Listed here are 7 crystals of space group P4/mbm together with their density, lattice parameter a and formation energy, each obtained from an r2SCAN+SOC calculation in the unnamed code.

```
crystal,density (g/cm³),a (Å),formation energy (eV/atom)
Zr2WSi2,8.238,6.6965,-0.7759
Th3Al2,9.044,8.5428,-0.2786
Zr2TaGe2,9.200,6.9670,-0.7931
Hf2In5,9.532,10.3078,-0.2543
Th3Si2,9.734,7.8499,-0.6988
Th3Ge2,10.502,8.0002,-0.7634
Th3Pb2,11.673,8.5657,-0.4606
```

The lattice parameter a and the formation energy tend to rise together: a larger lattice parameter a usually comes with a higher formation energy. Not every pair follows the pattern. For Zr2TaGe2 and Zr2WSi2, the lattice parameters a are 6.9670 Å and 6.6965 Å, so Zr2TaGe2 has the larger lattice parameter a, yet the formation energies are -0.7931 eV/atom and -0.7759 eV/atom, and the formation energy of Zr2TaGe2 is the lower one. At 10.3078 Å, the lattice parameter a of Hf2In5 is the largest listed here. The smallest value, 6.6965 Å, is that of Zr2WSi2.